How crystals that contain fluorine compare in band gap and maximum atomic spin moment

The band gap and maximum atomic spin moment shown for these 7 crystals that contain fluorine are calculated values, obtained with PBEsol+U in VASP. The structures themselves come from an earlier relaxation with PBE. The mean atomic mass is not a calculated result. It follows directly from the chemical formula.

```json
[
  {"crystal": "K2MnF4", "structure": "I4/mmm", "mean atomic mass (u)": 29.9, "band gap (eV)": 3.81, "max. spin moment of an atom (μB)": 4.69},
  {"crystal": "RbKMnF4", "structure": "I4mm", "mean atomic mass (u)": 36.5, "band gap (eV)": 2.93, "max. spin moment of an atom (μB)": 4.68},
  {"crystal": "FeF2", "structure": "rutile", "mean atomic mass (u)": 31.3, "band gap (eV)": 2.85, "max. spin moment of an atom (μB)": 3.80},
  {"crystal": "FeCoF4", "structure": "Cmmm", "mean atomic mass (u)": 31.8, "band gap (eV)": 2.13, "max. spin moment of an atom (μB)": 3.79},
  {"crystal": "LiCoF4", "structure": "P2_1/c", "mean atomic mass (u)": 23.6, "band gap (eV)": 2.14, "max. spin moment of an atom (μB)": 3.30},
  {"crystal": "K2CoF4", "structure": "I4/mmm", "mean atomic mass (u)": 30.4, "band gap (eV)": 0.00, "max. spin moment of an atom (μB)": 2.73},
  {"crystal": "K2NiF4", "structure": "I4/mmm", "mean atomic mass (u)": 30.4, "band gap (eV)": 5.35, "max. spin moment of an atom (μB)": 1.85}
]
```

The largest maximum atomic spin moment in the table belongs to K2MnF4, at 4.69 μB, and the smallest maximum atomic spin moment to K2NiF4, at 1.85 μB. Knowing the mean atomic mass of a crystal here says little about its maximum atomic spin moment. A close match in mean atomic mass does not guarantee one in maximum atomic spin moment. K2MnF4 (29.9 u) and K2CoF4 (30.4 u) show this, with maximum atomic spin moments of 4.69 μB and 2.73 μB.